Crystals that contain aluminium compared by mean nearest-neighbour distances

Using SevenNet 0.13.0 and the SevenNet-0 method, we computed the mean nearest-neighbour distances for 7 crystals that contain aluminium, and the table gathers them in one place. The mean atomic mass was not computed in the calculations but derived from the formula.

```
crystal            mean atomic mass (u)  mean nearest-neighbour distance (Å)
CaAlSnBO6 (R3)                     29.3                                1.682
AlGaInN3 (P3m1)                    42.3                                1.965
TaNbAl2Se8 (C2/m)                  80.0                                2.524
GaAl3N4 (P-43m)                    25.8                                1.914
Al4Co2PtRu (Cmmm)                  65.2                                2.526
AlCu4 (R-3m)                       56.2                                2.548
Al2InBSbP3 (Pmm2)                  49.3                                2.235
```

- The mean atomic mass and the mean nearest-neighbour distance are broadly linked, in that crystals with a higher mean atomic mass mostly show a larger mean nearest-neighbour distance.
- The tendency does not hold everywhere. Compared with AlCu4, TaNbAl2Se8 has a higher mean atomic mass (80.0 u against 56.2 u) but a smaller mean nearest-neighbour distance (2.524 Å against 2.548 Å).
- The largest mean nearest-neighbour distance belongs to AlCu4 (2.548 Å), while CaAlSnBO6 has the smallest (1.682 Å).